Crystals that contain molybdenum, calculated bulk modulus, volume per atom and shear modulus

For 6 crystals that contain molybdenum, UPET calculations at the PET-OMat-S level give the bulk modulus, volume per atom and shear modulus shown below. The column of mean atomic mass follows directly from each formula.

```
crystal,bulk modulus (GPa),mean atomic mass (u),volume per atom (Å³),shear modulus (GPa)
WMo2C3 (P-6m2),355.8,69,10.459,240.1
Nb7MoN8 (P2/m),280.6,54,10.980,85.5
Hf3MoN4 (Cmmm),272.1,86,11.300,116.9
TaNbMo2O8 (P-1),218.5,49,11.392,100.9
NbCrMo (Imma),212.7,80,15.653,48.6
Mo3Te (Fm-3m),175.9,104,16.876,25.2
```

Of all entries, WMo2C3 has the highest bulk modulus (355.8 GPa) and Mo3Te the lowest (175.9 GPa). Each crystal's rank in bulk modulus, counted from the top, equals its rank in volume per atom counted from the bottom.